**Crystals of space group R-3m: basal-plane product of resistivity and mean free path and mean nearest-neighbour distance**

I run r2SCAN calculations in the unnamed code for 7 crystals of space group R-3m, and the table shows the resulting basal-plane product of resistivity and mean free path and mean nearest-neighbour distance.

```
crystal,basal-plane product of resistivity and mean free path (×10⁻¹⁶ Ω m²),mean nearest-neighbour distance (Å)
AuPt,7.33,2.8249
Ti3Mo2,11.05,2.6411
TiAlC2,7.46,2.1476
Ti3C2,14.49,2.1020
TiTaSi2,11.50,2.5448
Ti3N2,25.47,2.0889
TiNbC2,9.86,2.1961
```

The mean nearest-neighbour distance and the basal-plane product of resistivity and mean free path mostly run against each other. A larger mean nearest-neighbour distance usually comes with a smaller basal-plane product of resistivity and mean free path. Against this tendency, Ti3Mo2 has a larger mean nearest-neighbour distance than TiAlC2 (2.6411 Å against 2.1476 Å) and yet a larger basal-plane product of resistivity and mean free path (11.05 ×10⁻¹⁶ Ω m² against 7.46 ×10⁻¹⁶ Ω m²).